### The substitution energy, distance to the site's neighbours and change in volume per atom of point defects in crystals that contain selenium

Here are 9 point defects in crystals that contain selenium, each with its substitution energy, distance to the site's neighbours and change in volume per atom as calculated using MACE-MPA-0 in MACE 0.3.16.

| crystal | crystal structure | defect | substitution energy (eV) | mean distance to neighbours (Å) | change in volume (%) |
|---|---|---|---|---|---|
| Ti3SeS2 | Cm | Sn-doped, cell of 36 atoms | 3.782 | 2.698 | 2.5 |
| Zn5HgSeS5 | P3m1 | Te-doped, cell of 48 atoms | 0.981 | 2.585 | 1.7 |
| NaLaSeO | R3m | I-doped, cell of 52 atoms | 0.485 | 3.289 | 1.6 |
| ZnSe | wurtzite | Sn-doped, cell of 36 atoms | 3.060 | 2.582 | 1.2 |
| NaCuSe | P4/nmm | Co-doped, cell of 24 atoms | 0.996 | 2.532 | 0.0 |
| Zn5Se2S3 | I-4m2 | Al-doped, cell of 50 atoms | -0.248 | 2.297 | -0.3 |
| Al3CuAs2Se2 | P-4m2 | P-doped, cell of 32 atoms | -0.267 | 2.391 | -0.8 |
| Mg2ZnCdSe4 | I-42m | S-doped, cell of 32 atoms | -0.150 | 2.502 | -0.9 |
| Sn2SeS3 | Imm2 | N-doped, cell of 24 atoms | 2.493 | 2.163 | -2.0 |

For change in volume per atom, Sn-doped Ti3SeS2 sits at the upper end of the table with 2.5 % and N-doped Sn2SeS3 at the lower end with -2.0 %. A larger change in volume per atom tends to go with a larger distance to the site's neighbours in this table. The trend is not without exceptions. The change in volume per atom of Al-doped Zn5Se2S3 is larger than that of S-doped Mg2ZnCdSe4, -0.3 % compared with -0.9 %, but the distance to the site's neighbours of Al-doped Zn5Se2S3 is smaller: 2.297 Å against 2.502 Å. The defects here are neutral, and their energies refer to atoms exchanged with the pure elements.